Listed here are minimum direct gap and Poisson's ratio for 14 crystals that contain scandium. They were obtained from calculations with VASP at the PBE level.

| crystal | structure | minimum direct gap (eV) | Poisson's ratio |
|---|---|---|---|
| Sc3GaN4 | P4/mmm | 0.263 | 0.21 |
| YSc2AlN4 | P2/m | 0.311 | 0.22 |
| YSc2InN4 | P4/mmm | 0.336 | 0.23 |
| Sc3AlN4 | Pm-3m | 0.418 | 0.19 |
| Sc2GaN3 | I4/mmm | 0.517 | 0.22 |
| Sr2ScNbO6 | P4/mmm | 0.952 | 0.26 |
| ScN | P6_3/mmc | 1.162 | 0.31 |
| Y2ScInN4 | Cm | 1.367 | 0.25 |
| Sc3AlN4 | P-6m2 | 1.698 | 0.31 |
| ScAgS2 | R3m | 1.917 | 0.34 |
| ScAl2InN4 | I-4 | 2.669 | 0.30 |
| MgScGaO4 | R3m | 3.130 | 0.31 |
| ScInSi2O7 | C2 | 3.477 | 0.31 |
| Y2ScNbO7 | Cm | 4.268 | 0.36 |

Of the crystals listed, Y2ScNbO7 has the highest Poisson's ratio, at 0.36, and Sc3AlN4 (Pm-3m) the lowest, at 0.19. A larger minimum direct gap mostly goes with a higher Poisson's ratio in this set.

The tendency does not hold for ScAl2InN4 compared with ScN. With a larger minimum direct gap (2.669 eV, against 1.162 eV for ScN), ScAl2InN4 has a lower Poisson's ratio, 0.30 against 0.31. The 9 crystals that contain nitrogen have a mean Poisson's ratio of 0.25. For the others the mean is 0.32.